## The maximum zone-centre phonon frequency without LO shift, formation energy and mean nearest-neighbour distance of crystals of three elements from calculation

Calculations with SevenNet-0 in SevenNet gave the maximum zone-centre phonon frequency without LO shift, formation energy and mean nearest-neighbour distance for 10 crystals of three elements, which are tabulated below.

```
crystal    structure  max. phonon at Γ, no LO shift (cm⁻¹)  formation energy (eV/atom)  mean nearest-neighbour distance (Å)
Zn3SbAs        Pm-3m                                 299.6                        0.28                                2.632
Cr4C3N         Pm-3m                                 408.1                       -0.10                                2.048
Ta8Nb2Ge5       C2/m                                 255.6                       -0.14                                2.704
Pt4Si3Ge          Pm                                 361.1                       -0.64                                2.430
VAlS4           Cmmm                                 405.6                       -0.66                                2.331
Nb5MoN6         Cmmm                                 722.6                       -0.83                                2.096
SnPbO3          Amm2                                 608.0                       -1.42                                2.131
K3LaBr6        Fm-3m                                 166.3                       -1.91                                3.212
Li3TaO4       I4/mmm                                 674.6                       -2.48                                2.020
SrTaO3        I4/mcm                                 768.9                       -2.89                                2.189
```

- Among these crystals, the maximum zone-centre phonon frequency without LO shift was highest for SrTaO3, with 768.9 cm⁻¹, and lowest for K3LaBr6, with 166.3 cm⁻¹.
- The mean nearest-neighbour distance tended to fall as the maximum zone-centre phonon frequency without LO shift rose.
- The comparison of SrTaO3 with Cr4C3N ran counter to this: a maximum zone-centre phonon frequency without LO shift of 768.9 cm⁻¹ against 408.1 cm⁻¹ came with a mean nearest-neighbour distance of 2.189 Å against 2.048 Å, so the mean nearest-neighbour distance of SrTaO3 was larger.
- The 3 crystals that contain oxygen had a mean maximum zone-centre phonon frequency without LO shift of 683.8 cm⁻¹, compared with 374.1 cm⁻¹ for the others.